**Transverse speed of sound and elastic constant C11 across crystals that contain molybdenum**

We calculated the transverse speed of sound and elastic constant C11 of 11 crystals that contain molybdenum. The method was PET-MAD-S 1.6, and the runs were done in UPET.

```
crystal      structure  transverse speed of sound (km/s)  C11 (GPa)
Ta2Mo2Si7Ge       P4mm                             4.380      312.5
MoTeO6            P4mm                             4.831      354.8
Cu5Mo           P6_322                             2.352      261.2
HfMoSi            P3m1                             2.411      202.8
TiNbMo2        Heusler                             2.165      213.4
RuWMo2         Heusler                             2.202      291.1
Mo3Si5C8          P3m1                             4.773      375.2
Nb5MoAs3C3        P3m1                             3.424      305.1
Ru2Mo2As3C        P3m1                             2.732      231.5
TaNb2Mo3        P4/mmm                             2.506      284.2
HfCdMoO6          P312                             2.560      270.7
```

In the table, MoTeO6 has the highest transverse speed of sound. That value is 4.831 km/s. At the other end sits TiNbMo2, with 2.165 km/s. Now compare the transverse speed of sound with the elastic constant C11. Crystals whose transverse speed of sound is higher mostly have a higher elastic constant C11 too. This is a tendency, not a strict rule.

Ru2Mo2As3C and RuWMo2 break the pattern. The transverse speed of sound of Ru2Mo2As3C is higher: 2.732 km/s against 2.202 km/s. But its elastic constant C11 is lower: 231.5 GPa against 291.1 GPa. Now split the table. 3 crystals contain silicon. Their mean transverse speed of sound is 3.855 km/s. The others average 2.846 km/s. TiNbMo2 and RuWMo2 almost match in transverse speed of sound: 2.165 km/s against 2.202 km/s. In elastic constant C11 they differ clearly: 213.4 GPa against 291.1 GPa.